### Band gaps of crystals of space group C2/m

Calculated values only: band gaps of 9 crystals of space group C2/m, obtained with Quantum ESPRESSO at the PBE level. Geometries come from an earlier relaxation with r2SCAN. Mean atomic mass follows from the chemical formula alone and is given for comparison.

```json
[
  {"crystal": "ZrHf2WC4", "mean atomic mass (u)": 85.01, "band gap (eV)": 0.000},
  {"crystal": "TaW6", "mean atomic mass (u)": 183.43, "band gap (eV)": 0.000},
  {"crystal": "TiTaNbN3", "mean atomic mass (u)": 60.62, "band gap (eV)": 0.000},
  {"crystal": "TiNbRe2", "mean atomic mass (u)": 128.30, "band gap (eV)": 0.000},
  {"crystal": "SnPb5S6", "mean atomic mass (u)": 112.26, "band gap (eV)": 0.210},
  {"crystal": "Pb4TeSeS2", "mean atomic mass (u)": 137.44, "band gap (eV)": 0.520},
  {"crystal": "CsRbCu2S4", "mean atomic mass (u)": 59.21, "band gap (eV)": 0.931},
  {"crystal": "In2O3", "mean atomic mass (u)": 55.53, "band gap (eV)": 0.967},
  {"crystal": "ZrHfTi2O8", "mean atomic mass (u)": 41.12, "band gap (eV)": 2.145}
]
```

The mean atomic mass mostly runs against the band gap here, with some exceptions. Not every pair fits. Pb4TeSeS2 has 0.520 eV for the band gap and TiTaNbN3 has 0.000 eV, but the mean atomic mass of Pb4TeSeS2 (137.44 u) is higher than that of TiTaNbN3 (60.62 u).